**Results for crystals of space group P-3m1: volume per atom, effective hole mass and effective electron mass**

For 8 crystals of space group P-3m1, the following table gives the volume per atom, effective hole mass and effective electron mass as calculated with revTPSS in VASP.

```
crystal    volume per atom (Å³)  hole mass (mₑ)  electron mass (mₑ)
CaZn2As2                 20.483            0.16                 0.2
Mg3As2                   21.262            0.20                 0.3
CaZn2P2                  18.725            0.23                 0.3
CaZn2N2                  12.260            0.24                 0.1
Bi2O3                    15.367            1.00                 0.3
Mg2ZnO3                   9.551            1.04                 0.3
LaScAl2O6                11.973            1.64                 0.4
LaYAl2O6                 12.716            1.65                 0.4
```

The volume per atom is largest for Mg3As2, at 21.262 Å³, and smallest for Mg2ZnO3, at 9.551 Å³. Crystals with a larger effective hole mass tend to have a smaller volume per atom, though the relation is not strict.

Compared with Mg2ZnO3, LaYAl2O6 has a larger effective hole mass, 1.65 mₑ against 1.04 mₑ, but a volume per atom that is larger, 12.716 Å³ against 9.551 Å³. Averaged over the 4 crystals that contain oxygen, the volume per atom is 12.402 Å³, compared with 18.183 Å³ for the rest. The series CaZn2N2 12.260 Å³, CaZn2P2 18.725 Å³, CaZn2As2 20.483 Å³ replaces one element by the next one down its group, and the volume per atom increases at every step.